**Density and mean nearest-neighbour distance for a set of crystals that contain titanium**

Using PET-OMat-S as implemented in UPET, the density and mean nearest-neighbour distance of 13 crystals that contain titanium were calculated. The results are shown below. The column for mean atomic mass needs no calculation, since it follows from the chemical formula.

| crystal | mean atomic mass (u) | density (g/cm³) | mean nearest-neighbour distance (Å) |
|---|---|---|---|
| TiO2 (P3_221) | 26.6 | 2.2 | 1.8232 |
| TiGe3O8 (Immm) | 32.8 | 5.4 | 1.9094 |
| MgTi2PbO6 (Pmm2) | 42.3 | 5.2 | 1.9423 |
| TiSnO4 (I-4m2) | 38.4 | 4.9 | 2.0061 |
| TiTa2N3 (P-6) | 75.3 | 11.2 | 2.0779 |
| HfTi2MoC4 (P2/m) | 52.3 | 8.1 | 2.1853 |
| TiTaNi2Si4 (P2/m) | 57.3 | 6.9 | 2.4246 |
| TiAlMo6 (Pm-3) | 81.3 | 8.6 | 2.5618 |
| TiNbSi2 (Immm) | 49.2 | 5.3 | 2.5907 |
| TiMo (Cmmm) | 71.9 | 7.5 | 2.6616 |
| ZrHf2TiSi4 (Pmm2) | 76.1 | 7.3 | 2.6752 |
| TiMo5 (P2/m) | 87.9 | 9.3 | 2.7157 |
| TiAl2Ag (R3m) | 52.4 | 5.2 | 2.8091 |

Of all entries, TiO2 has the lowest density at 2.2 g/cm³, and TiTa2N3 the highest at 11.2 g/cm³. In general, the mean atomic mass tends to be higher where the density is higher, though not in every case. For TiGe3O8 (density 5.4 g/cm³, mean atomic mass 32.8 u) and TiAl2Ag (density 5.2 g/cm³, mean atomic mass 52.4 u), the tendency fails: the higher density belongs to TiGe3O8, yet its mean atomic mass is lower. Although its atoms are heavier, TiAl2Ag is the less dense of the two because they take up more room, 16.831 Å³ per atom against 10.020 Å³ for TiGe3O8. Density is the mean atomic mass divided by the volume per atom, so the larger volume accounts for the result. Likewise, TiTa2N3 has a higher density than TiAlMo6 (11.2 g/cm³ and 8.6 g/cm³), and yet the mean atomic mass of TiTa2N3, 75.3 u, is lower than that of TiAlMo6, 81.3 u. Each atom of TiAlMo6 takes up more room than one of TiTa2N3 (15.664 Å³ against 11.206 Å³). Because density is mean atomic mass over volume per atom, this explains why TiAlMo6 is less dense despite its heavier atoms. Among the 4 crystals that contain oxygen, the density averages 4.4 g/cm³, while the others average 7.7 g/cm³.